The table below lists the change in volume per atom, substitution energy and distance to the site's neighbours of 10 point defects in crystals that contain tantalum, which we calculate with HSE06 in the unnamed code.

| crystal | crystal structure | defect | change in volume (%) | substitution energy (eV) | mean distance to neighbours (Å) |
|---|---|---|---|---|---|
| ScTaO4 | P2/c | Bi-doped, cell of 24 atoms | 1.8 | 8.3 | 2.0831 |
| Ta2GaC | P6_3/mmc | W-doped, cell of 32 atoms | -0.4 | 1.4 | 2.1392 |
| Ca2Ta2O7 | Fd-3m | P-doped, cell of 44 atoms | 3.1 | 8.3 | 2.3814 |
| TaCo3 | Cu3Au type | W-doped, cell of 32 atoms | -0.5 | 1.3 | 2.5039 |
| YTaO4 | P2/c | Sr-doped, cell of 24 atoms | 4.5 | 5.5 | 2.5356 |
| TaAl5Rh4 | P4/mmm | Ge-doped, cell of 40 atoms | 0.2 | 1.9 | 2.5499 |
| TaAl3 | I4/mmm | As-doped, cell of 36 atoms | 0.1 | 1.4 | 2.8373 |
| Mg2TaPt3 | P4/mmm | Cd-doped, cell of 24 atoms | 1.0 | 0.9 | 2.8431 |
| TaGe2 | P6_222 | In-doped, cell of 27 atoms | 1.5 | 0.9 | 2.8484 |
| Ta2Si | I4/mcm | Mo-doped, cell of 24 atoms | -0.7 | 0.6 | 3.0025 |

The table places Mo-doped Ta2Si at one end of the distance to the site's neighbours range, with 3.0025 Å, and Bi-doped ScTaO4 at the other, with 2.0831 Å. Crystals with a larger distance to the site's neighbours mostly have a lower substitution energy. The tendency does not hold for Sr-doped YTaO4 and W-doped Ta2GaC. With 2.5356 Å against 2.1392 Å, Sr-doped YTaO4 has the larger distance to the site's neighbours, yet its substitution energy (5.5 eV) is higher than that of W-doped Ta2GaC (1.4 eV). We see the same break for Ge-doped TaAl5Rh4 compared with W-doped TaCo3. The distance to the site's neighbours of Ge-doped TaAl5Rh4 is larger, at 2.5499 Å against 2.5039 Å for W-doped TaCo3, while its substitution energy is higher, at 1.9 eV against 1.3 eV. A mean distance to the site's neighbours of 2.3334 Å holds for the 3 crystals that contain oxygen, against 2.6749 Å for the remaining ones. Sr-doped YTaO4 and Ge-doped TaAl5Rh4 show that a similar distance to the site's neighbours (2.5356 Å and 2.5499 Å) can go with clearly different substitution energies (5.5 eV and 1.9 eV).

All defects here carry no charge. We take their energies for atoms exchanged with the pure elements.